In this table you will find 8 crystals of space group F-43m. I computed their band gaps with HSE06, running VASP 6.6.1. For the structures I relied on a prior relaxation with r2SCAN, a separate method from the one behind these numbers. I have included the mean atomic mass, but it was not calculated in the same sense as the other columns. It comes from the formula alone.

| crystal | band gap (eV) | mean atomic mass (u) |
|---|---|---|
| V4GaTe8 | 0.00 | 100 |
| Mg4SiSnO8 | 5.04 | 27 |
| Mg2SeS | 3.83 | 40 |
| CaCr4CoO8 | 4.20 | 31 |
| Li2AgSb | 0.90 | 61 |
| Si7PbC8 | 2.30 | 31 |
| Cr4CdCoO8 | 4.00 | 36 |
| KLaHfTiO6 | 3.89 | 50 |

- Where the band gap is larger, the mean atomic mass is mostly lower.
- I would point to KLaHfTiO6 and Si7PbC8 as a case that goes against this. Although KLaHfTiO6 has the larger band gap (3.89 eV, compared with 2.30 eV), its mean atomic mass (50 u) is higher than that of Si7PbC8 (31 u).
- Of the crystals in the table, Mg4SiSnO8 has the largest band gap (5.04 eV) and V4GaTe8 the smallest (0.00 eV).
- Splitting the table into the 4 crystals that contain oxygen and the rest, I find mean values of band gap of 4.28 eV and 1.76 eV.

Whether all of these crystals can actually be made is not something these calculations reveal, and some are known only on paper.